For 8 crystals that contain niobium, the table gives the electron–phonon coupling constant and elastic constant C11 obtained from PBEsol calculations in the unnamed code.

```
crystal     structure  electron–phonon coupling λ  C11 (GPa)
Nb2CuRu        I4/mmm                         0.9     232.83
Nb4Si2CN        P-3m1                         0.6     305.55
ZrNb3Al2C2       P3m1                         0.4     315.98
NbAl3Ni2       P4/mmm                         0.3     270.29
ScNbC2           R-3m                         0.2     476.14
HfNb2VN4        P-6m2                         0.2     579.78
NbW4             R-3m                         0.2     469.17
BaSrTiNbO6      F-43m                         0.2     344.40
```

The highest elastic constant C11 in the table belongs to HfNb2VN4 (579.78 GPa), the lowest to Nb2CuRu (232.83 GPa). Crystals with a higher elastic constant C11 mostly have a smaller electron–phonon coupling constant. The tendency does not hold for Nb4Si2CN and NbAl3Ni2. Of the two, Nb4Si2CN has the higher elastic constant C11 (305.55 GPa against 270.29 GPa), while its electron–phonon coupling constant is larger: 0.6 against 0.3.